Computed work function and density of states near the Fermi level of films that contain nitrogen

For 17 films that contain nitrogen we compute the work function and density of states near the Fermi level with r2SCAN in the unnamed code. The table gives the values. We take the crystal structures as relaxed with PBEsol and do not relax them again.

\begin{tabular}{lrrrr}
\hline
crystal & crystal structure & film & work function (eV) & DOS within 0.2 eV of the Fermi level (states/eV per atom) \\
\hline
GaIn2AsN2(010) & Imm2 & 5.6 Å & 4.3 & 0.2 \\
Ta2NbN3(10-10) & P-62c & 13.5 Å & 4.5 & 0.3 \\
Ti2CN(10-10) & R-3m & 3.5 Å & 3.1 & 0.3 \\
ZrTi4N5(100) & C2/m & 4.4 Å & 4.1 & 0.3 \\
Nb4CrN5(110) & I4/mmm & 8.6 Å & 3.0 & 0.4 \\
V2N3(10-10) & P-3m1 & 9.6 Å & 3.6 & 0.4 \\
Nb5CN4(110) & I4/m & 19.7 Å & 3.1 & 0.4 \\
MgMnMo2N4(11-20) & P-3m1 & 5.7 Å & 4.1 & 0.4 \\
Ti2VCN2(11-20) & P3m1 & 8.9 Å & 3.4 & 0.4 \\
Hf2Ti2NbN5(010) & Imm2 & 6.6 Å & 2.4 & 0.4 \\
ZrHfTiN3(010) & Imm2 & 8.9 Å & 2.2 & 0.4 \\
Hf4TiN5(110) & I4/mmm & 4.5 Å & 2.7 & 0.5 \\
Ti3NbCN3(11-20) & R3m & 4.5 Å & 3.4 & 0.5 \\
Ta2N(10-10) & P-31m & 13.7 Å & 4.2 & 0.5 \\
Th2CoN3(100) & Immm & 5.3 Å & 3.7 & 0.6 \\
Hf2V2CN3(010) & C2/m & 7.7 Å & 3.6 & 0.6 \\
ZrHfTi2N2(100) & Cmmm & 3.5 Å & 3.8 & 0.8 \\
\hline
\end{tabular}

The largest value of the work function belongs to Ta2NbN3(10-10) (4.5 eV) and the smallest to ZrHfTiN3(010) (2.2 eV). The work function does not follow the density of states near the Fermi level in any clear way across these crystals.